# Calculated shear modulus, elastic constant C11 and Debye temperature of crystals that contain selenium

All shear modulus, elastic constant C11 and Debye temperature values in the following table come from PET-MAD-S 1.6 calculations in UPET. The table covers 11 crystals that contain selenium.

```
crystal        structure  shear modulus (GPa)  C11 (GPa)  elastic Debye temperature (K)
AlInSe3              R32                   28     118.76                          263.6
SnSe           rock salt                   26     118.10                          229.1
Ge2SeS              R-3m                   36     102.94                          318.6
MgPbSeS              R3m                   33      96.06                          269.9
Zn2TeSe             P3m1                   26      87.97                          246.3
MgHgSe2            P-6m2                   14      81.54                          170.8
Ge8Sn4Te8Se3S       P3m1                   20      74.47                          203.6
Cd5Te2SeS2           R3m                   16      70.14                          184.6
LiAl2AgSe4           I-4                   20      63.63                          249.4
CdHgTeSe             R3m                   12      62.94                          143.3
Hg4Te2SeS           P3m1                   12      57.27                          130.7
```

A higher shear modulus tends to come with a higher Debye temperature here, although the pattern is not strict. Not every pair fits. The Debye temperature of SnSe is lower than that of LiAl2AgSe4 (229.1 K against 249.4 K), although the shear modulus of SnSe is higher (26 GPa against 20 GPa). A mean shear modulus of 13 GPa holds for the 3 crystals that contain mercury, and one of 26 GPa for all others.